Screening point defects in crystals that contain aluminium by density of states near the Fermi level and substitution energy

The table below lists the density of states near the Fermi level and substitution energy of 19 point defects in crystals that contain aluminium, calculated with PBE in CP2K.

```
crystal     crystal structure                                                               defect  DOS within 0.4 eV of the Fermi level (states/eV per atom)  substitution energy (eV)
TiNb3Al2C2               P3m1                                            N-doped, cell of 32 atoms                                                      0.379                      −1.3
Al4W                     I4/m                                           Mo-doped, cell of 25 atoms                                                      0.457                      −0.6
Ti6Al16Ir7              Fm-3m                                           Zr-doped, cell of 29 atoms                                                      0.468                      −0.5
AlW2N                P6_3/mmc                                            O-doped, cell of 32 atoms                                                      0.579                      −0.4
ZnAl3              Cu3Au type                                           Cu-doped, cell of 32 atoms                                                      0.392                      −0.2
Al5CuWMo               P4/mmm                                           Pd-doped, cell of 32 atoms                                                      0.261                       0.1
TiAl6W                 P4/mmm                                           Hf-doped, cell of 32 atoms                                                      0.351                       0.2
TiAlGa                  I-4m2                                           Zn-doped, cell of 24 atoms                                                      0.426                       0.2
HfNbAl6                  C2/m                                           Ge-doped, cell of 24 atoms                                                      0.237                       0.2
AlInBAs3                 P3m1                                           Cd-doped, cell of 24 atoms                                                      0.108                       0.3
AlNi                   P4/mmm    Co-doped, −1% biaxial strain in the (001) plane, cell of 32 atoms                                                      0.472                       0.3
TiAl4Cu                  Cmmm                                           Li-doped, cell of 24 atoms                                                      0.501                       0.6
Al3Pt2                  P-3m1                                           Pd-doped, cell of 30 atoms                                                      0.196                       0.7
Al3Ni2                  P-3m1                                           Zn-doped, cell of 30 atoms                                                      0.316                       0.8
AlPtMo6                  Pm-3                                           Zn-doped, cell of 32 atoms                                                      0.711                       1.0
Al3Ag                    C2/m                                           Pb-doped, cell of 36 atoms                                                      0.346                       1.2
ZrHfAl4C5                 R3m                                           Ga-doped, cell of 33 atoms                                                      0.151                       1.3
ZnAl4Pd                  I222  In-doped, −1.2% biaxial strain in the (100) plane, cell of 24 atoms                                                      0.339                       1.4
TiAl2                I4_1/amd                                           Pb-doped, cell of 24 atoms                                                      0.483                       1.7
```

Of all the crystals in the table, Zn-doped AlPtMo6 has the highest density of states near the Fermi level (0.711 states/eV per atom) and Cd-doped AlInBAs3 has the lowest density of states near the Fermi level (0.108 states/eV per atom). The density of states near the Fermi level and the substitution energy appear to vary independently here. Here the defects carry no charge, and the energies refer to atoms taken from or given to the pure elements.